CP2K was used with LDA to calculate the ionisation energy and minimum direct gap of the 9 films with (111) faces tabulated below.

```
crystal        crystal structure                    film  ionisation energy (eV)  minimum direct gap (eV)
CaF2(111)                      –   9 Å, F at the surface                    8.26                      7.0
Ca3Cl2F4(111)                  –  9 Å, Cl at the surface                    9.05                      5.5
CaCl2(111)              fluorite                   7.6 Å                    7.55                      5.1
Ca3Br2F4(111)                  –  9 Å, Br at the surface                    8.05                      4.3
Na2Te(111)          antifluorite                   8.2 Å                    4.46                      2.2
Si(111)                  diamond        18.8 Å, H-capped                    4.64                      1.7
Mg2C(111)           antifluorite                  18.8 Å                    2.85                      1.2
Ag2O(111)                  Pn-3m                   8.1 Å                    5.48                      0.6
Ge(111)                  diamond        16.4 Å, H-capped                    3.90                      0.5
```

As a rule, though not without exception, a larger minimum direct gap is accompanied by a higher ionisation energy in this set. One counter-example is Na2Te(111), whose minimum direct gap of 2.2 eV is larger than the 0.6 eV of Ag2O(111). Even so, its ionisation energy is lower, at 4.46 eV compared with 5.48 eV. The mean minimum direct gap is 5.5 eV for the 4 crystals that contain calcium and 1.2 eV for those that do not.